Here are maximum shift of a host atom and density of states near the Fermi level for 9 point defects in crystals that contain carbon. The calculations used PBEsol and were carried out in VASP.

\begin{tabular}{lrrrr}
\hline
crystal & crystal structure & defect & max. shift of a host atom (Å) & DOS within 0.4 eV of the Fermi level (states/eV per atom) \\
\hline
WMoC & P3m1 & W interstitial, cell of 28 atoms & 2.18 & 0.49 \\
Nb3C2I & P-3m1 & B interstitial, cell of 25 atoms & 1.47 & 0.42 \\
TaNbC & P3m1 & O interstitial, cell of 28 atoms & 0.11 & 0.41 \\
NbSiC2 & R3m & C vacancy (next to 1 Nb and 3 Si), cell of 27 atoms & 0.33 & 0.41 \\
SiPb3C2 & – & Si vacancy, sheet, cell of 23 atoms & 2.05 & 0.36 \\
Sc6AlGaC2 & P4/mmm & Ga interstitial, cell of 31 atoms & 1.09 & 0.35 \\
Ti5CN4 & C2/m & C-on-N antisite (site 2 of 2), cell of 30 atoms & 0.02 & 0.34 \\
HfTa4C5 & C2/m & O interstitial, cell of 31 atoms & 0.33 & 0.27 \\
ZrTaC2 & R-3m & Zr vacancy, cell of 27 atoms & 0.08 & 0.23 \\
\hline
\end{tabular}

- The maximum shift of a host atom ranges from 0.02 Å for the C-on-N antisite in Ti5CN4 to 2.18 Å for the W interstitial in WMoC.
- A higher density of states near the Fermi level tends to go with a larger maximum shift of a host atom.
- Compare the O interstitial in TaNbC with the Ga interstitial in Sc6AlGaC2. The density of states near the Fermi level of the O interstitial in TaNbC, 0.41 states/eV per atom, is higher than the 0.35 states/eV per atom of the Ga interstitial in Sc6AlGaC2. The maximum shift of a host atom of the O interstitial in TaNbC, 0.11 Å, is smaller than the 1.09 Å of the Ga interstitial in Sc6AlGaC2. This goes against the tendency.